# Data set of point defects in crystals that contain arsenic with maximum shift of a host atom, density of states near the Fermi level and outward shift of the neighbours

This table lists 7 point defects in crystals that contain arsenic with their maximum shift of a host atom, density of states near the Fermi level and outward shift of the neighbours. All values were calculated with r2SCAN+rVV10 in the unnamed plane-wave code.

| crystal | crystal structure | defect | max. shift of a host atom (Å) | DOS within 0.4 eV of the Fermi level (states/eV per atom) | mean outward shift of neighbours (Å) |
|---|---|---|---|---|---|
| Nb2AsC | P6_3/mmc | As-on-C antisite, cell of 32 atoms | 0.23 | 0.34 | 0.229 |
| NaFeAs | P4/nmm | Na vacancy, cell of 23 atoms | 0.11 | 0.59 | -0.011 |
| ThSc3As4 | Pm-3m | Sc-on-Th antisite, cell of 32 atoms | 0.10 | 0.24 | -0.098 |
| SrCu4As2 | R-3m | Sr vacancy, cell of 27 atoms | 0.11 | 0.22 | -0.022 |
| Pd3Pb2As | R-3m | Pb-on-Pd antisite, cell of 24 atoms | 0.23 | 0.36 | 0.112 |
| TaNbAsP | Imm2 | Ta-on-Nb antisite, cell of 36 atoms | 0.00 | 0.19 | -0.003 |
| Al3GaIn2As6 | C2/m | In vacancy, cell of 35 atoms | 0.60 | 0.34 | -0.112 |

Knowing the density of states near the Fermi level of a crystal here says little about its outward shift of the neighbours. The largest outward shift of the neighbours in the table belongs to the As-on-C antisite in Nb2AsC, at 0.229 Å, and the smallest to the In vacancy in Al3GaIn2As6, at -0.112 Å.